**Calculated defect formation energy and gap between filled and empty levels of point defects in crystals that contain selenium**

We calculated the defect formation energy and gap between filled and empty levels of 8 point defects in crystals that contain selenium. The calculations used r2SCAN+D3(BJ) and were run in VASP.

\begin{tabular}{lrrrr}
\hline
crystal & crystal structure & defect & defect formation energy (eV) & gap between filled and empty levels (eV) \\
\hline
Mo2TeSeS2 & P3m1 & S vacancy (site 2 of 2), cell of 23 atoms & 3.736 & 0.03 \\
GaIn3Se3S & P3m1 & S-on-Se antisite (site 3 of 3), cell of 32 atoms & -0.210 & 0.94 \\
Sn4SeS7 & Cm & Se-on-Sn antisite (site 4 of 4), cell of 24 atoms & 2.513 & 1.15 \\
SbSeI & Pnma & F interstitial, cell of 25 atoms & -1.661 & 0.00 \\
ZrHf2Se6 & C2/m & Zr-on-Hf antisite, cell of 27 atoms & -0.041 & 0.70 \\
TiSnSeS3 & P3m1 & Se-on-S antisite (site 1 of 6), cell of 36 atoms & 0.381 & 0.06 \\
AlSe & C2/m & Al vacancy, cell of 35 atoms & 1.208 & 0.00 \\
Mo4Se5S3 & P3m1 & S interstitial, cell of 37 atoms & 1.417 & 0.03 \\
\hline
\end{tabular}

Across these crystals, the defect formation energy says little about the gap between filled and empty levels. All defects here are neutral. The energies refer to exchange of atoms with the pure elements.